The distance to the site's neighbours, change in volume per atom and density of states near the Fermi level of nitrogen-doped crystals

Calculations with PBEsol in the unnamed code gave the distance to the site's neighbours, change in volume per atom and density of states near the Fermi level of 11 nitrogen-doped crystals. The table below shows the results.

```
crystal   crystal structure                                                               defect  mean distance to neighbours (Å)  change in volume (%)  DOS within 0.4 eV of the Fermi level (states/eV per atom)
MnCrO4                 Cmmm                                            N-doped, cell of 24 atoms                           1.8475                 0.097                                                      0.405
BaRuO3             P6_3/mmc                                            N-doped, cell of 30 atoms                           1.8932                 0.405                                                      0.619
Cu3AsS4              Pmn2_1                                            N-doped, cell of 32 atoms                           1.9183                -3.051                                                      0.311
Al2CuO4              spinel                                            N-doped, cell of 28 atoms                           1.9273                 0.368                                                      0.477
AlMoB                  Cmcm                                            N-doped, cell of 30 atoms                           1.9552                 1.328                                                      0.261
Nb2Si3C5               P3m1                                            N-doped, cell of 40 atoms                           1.9787                -0.430                                                      0.342
NbSiC2                 P3m1                                            N-doped, cell of 36 atoms                           2.0114                -0.529                                                      0.408
Y2BiO2               I4/mmm  N-doped, −0.75% biaxial strain in the (001) plane, cell of 25 atoms                           2.1572                 2.200                                                      0.138
Sc3InO                Pm-3m                                            N-doped, cell of 35 atoms                           2.1806                 0.237                                                      0.632
HfTa4C5                R-3m                                            N-doped, cell of 40 atoms                           2.2684                -0.235                                                      0.283
La3AlO                Pm-3m                                            N-doped, cell of 40 atoms                           2.4666                 0.451                                                      0.646
```

The distance to the site's neighbours of N-doped La3AlO is 2.4666 Å. This is the largest value in the table. The distance to the site's neighbours of N-doped MnCrO4 is the smallest, at 1.8475 Å. In this table, the distance to the site's neighbours and the change in volume per atom show no clear relation. With a distance to the site's neighbours of 1.9183 Å, N-doped Cu3AsS4 is close to N-doped Al2CuO4 at 1.9273 Å. Yet the change in volume per atom of N-doped Cu3AsS4 is -3.051 %, against 0.368 % for N-doped Al2CuO4.